For 10 crystals of space group Aem2, I calculated the density and mean nearest-neighbour distance with PBEsol as implemented in VASP. The results are collected in the following table. The mean atomic mass follows from the formula alone and is not a result of the calculations.

```
crystal,density (g/cm³),mean nearest-neighbour distance (Å),mean atomic mass (u)
Mg2SiSnN4,4.258,1.86,31.4
Cu2ZnSnS4,4.645,2.28,54.9
Ag2SiPbS4,5.321,2.30,72.4
Ga2CuAgSe4,5.642,2.40,78.3
Cd2GeSnAs4,5.561,2.52,89.5
CuAgHgGeSe4,6.454,2.43,95.1
CdSnAs2,5.617,2.60,95.2
GaAuTeS,7.085,2.43,106.6
Cu2HgSiTe4,6.553,2.58,108.3
Ag2HgGeTe3Se,6.611,2.60,118.8
```

The mean atomic mass and the mean nearest-neighbour distance mostly rise together in this table: a higher mean atomic mass usually goes with a larger mean nearest-neighbour distance. The tendency does not hold for GaAuTeS and Cd2GeSnAs4. The mean atomic mass of GaAuTeS is higher (106.6 u, against 89.5 u for Cd2GeSnAs4). Its mean nearest-neighbour distance is smaller (2.43 Å, against 2.52 Å).